Films with (311) faces: calculated ionisation energy, electron affinity and band gap

For 7 films with (311) faces, the table reports ionisation energy, electron affinity and band gap as obtained from calculations with PBEsol. These calculations were carried out in the unnamed plane-wave code.

```json
[
  {"crystal": "NaLi9O5(311)", "crystal structure": "–", "film": "14 Å, Na at the surface", "ionisation energy (eV)": 2.873, "electron affinity (eV)": 1.30, "band gap (eV)": 1.569},
  {"crystal": "Li9CuO5(311)", "crystal structure": "–", "film": "14 Å, Cu at the surface", "ionisation energy (eV)": 3.251, "electron affinity (eV)": 1.33, "band gap (eV)": 1.923},
  {"crystal": "CaF2(311)", "crystal structure": "fluorite", "film": "16.3 Å", "ionisation energy (eV)": 7.373, "electron affinity (eV)": 1.43, "band gap (eV)": 5.945},
  {"crystal": "Li2O(311)", "crystal structure": "antifluorite", "film": "13.8 Å", "ionisation energy (eV)": 4.216, "electron affinity (eV)": 1.45, "band gap (eV)": 2.769},
  {"crystal": "Li9AgO5(311)", "crystal structure": "–", "film": "14 Å, Ag at the surface", "ionisation energy (eV)": 4.788, "electron affinity (eV)": 3.68, "band gap (eV)": 1.107},
  {"crystal": "Si(311)", "crystal structure": "diamond", "film": "13.1 Å, H-capped", "ionisation energy (eV)": 4.818, "electron affinity (eV)": 3.89, "band gap (eV)": 0.925},
  {"crystal": "Cu2O(311)", "crystal structure": "Pn-3m", "film": "5.1 Å", "ionisation energy (eV)": 5.283, "electron affinity (eV)": 4.56, "band gap (eV)": 0.722}
]
```

At 4.56 eV, the electron affinity of Cu2O(311) is the largest in the set. At 1.30 eV, that of NaLi9O5(311) is the smallest. In most cases, a larger electron affinity goes with a smaller band gap. One exception concerns CaF2(311) and NaLi9O5(311). Of the two, CaF2(311) has the larger electron affinity, at 1.43 eV compared with 1.30 eV. Its band gap of 5.945 eV is nevertheless larger than the 1.569 eV found for NaLi9O5(311). The mean electron affinity is 1.94 eV over the 4 crystals that contain lithium. Over all other crystals it is 3.29 eV. With 1.43 eV and 1.45 eV, the electron affinities of CaF2(311) and Li2O(311) are close. Their band gaps of 5.945 eV and 2.769 eV are not.